The following table summarizes calculated surface energy and mean nearest-neighbour distance for 11 films that contain indium. The calculations employed PET-OMat-S as implemented in UPET.

| crystal | crystal structure | film | surface energy (J/m²) | mean nearest-neighbour distance (Å) |
|---|---|---|---|---|
| InSb(010) | Pmmn | 6.0 Å | 0.198 | 3.047 |
| InSn(010) | C2/m | 5.7 Å | 0.294 | 2.963 |
| In2SbP(11-20) | R3m | 6.7 Å | 0.397 | 2.643 |
| InCuO2(11-20) | P3m1 | 6.9 Å | 0.502 | 1.977 |
| Al4InAs2P3(11-20) | R3m | 6.0 Å | 0.752 | 2.394 |
| Al4InP5(11-20) | R3m | 5.9 Å | 0.830 | 2.370 |
| InNi4Sb(11-20) | P-6m2 | 8.6 Å | 0.998 | 2.528 |
| Mg2InCuS4(100) | I-42m | 11.2 Å | 1.016 | 2.399 |
| GaInN2(11-20) | P3m1 | 5.0 Å | 1.318 | 1.956 |
| InN(110) | rock salt | 11.5 Å | 1.406 | 2.293 |
| Y3In2N5(11-20) | R-3m | 6.9 Å | 1.695 | 2.218 |

The mean nearest-neighbour distance ranges from 1.956 Å for GaInN2(11-20) to 3.047 Å for InSb(010). A higher surface energy is, for the most part, accompanied by a smaller mean nearest-neighbour distance. This tendency is not without exceptions. Although Mg2InCuS4(100) has the higher surface energy (1.016 J/m² against 0.502 J/m² for InCuO2(11-20)), its mean nearest-neighbour distance of 2.399 Å is larger than that of InCuO2(11-20), 1.977 Å. Another deviation is found for InNi4Sb(11-20) relative to Al4InAs2P3(11-20). Despite a higher surface energy (0.998 J/m² versus 0.752 J/m²), InNi4Sb(11-20) has a mean nearest-neighbour distance of 2.528 Å, which is larger than the 2.394 Å obtained for Al4InAs2P3(11-20).